For 11 crystals that contain nickel, the Fermi velocity and density of states near the Fermi level were calculated with BLYP. The calculations were run in SIESTA 5.4.2, and the results are collected in the table below. Structural relaxation preceded these calculations and was done with PBEsol. The column of mean atomic masses is derived from the formula, not from the calculations.

\begin{tabular}{lrrrr}
\hline
crystal & structure & mean atomic mass (u) & mean Fermi velocity (×10⁵ m/s) & DOS within 0.2 eV of the Fermi level (states/eV per atom) \\
\hline
NiPt & R-3m & 126.89 & 3.415 & 1.4 \\
Ni2AgSn & Heusler & 85.99 & 6.469 & 0.5 \\
CoNiPd2 & P3m1 & 82.62 & 2.808 & 1.2 \\
CoNiRu2 & P3m1 & 79.94 & 3.148 & 1.2 \\
Ni3Sn & Cu3Au type & 73.70 & 1.499 & 0.7 \\
Co2NiRu & Cm & 69.41 & 2.497 & 1.4 \\
NiCu & R-3m & 61.12 & 3.465 & 0.9 \\
NiMoSi & half-Heusler & 60.91 & 1.997 & 1.1 \\
CoNi & R-3m & 58.81 & 3.526 & 1.1 \\
Mn2CoNi & P4/mmm & 56.88 & 2.550 & 0.8 \\
CoNiB2 & Amm2 & 34.81 & 3.413 & 0.5 \\
\hline
\end{tabular}

The Fermi velocity ranges from 1.499 ×10⁵ m/s for Ni3Sn to 6.469 ×10⁵ m/s for Ni2AgSn. In this table, the Fermi velocity and the density of states near the Fermi level show no clear relation. The Fermi velocity hardly separates NiCu (3.465 ×10⁵ m/s) from CoNiB2 (3.413 ×10⁵ m/s). The density of states near the Fermi level does, with 0.9 states/eV per atom against 0.5 states/eV per atom.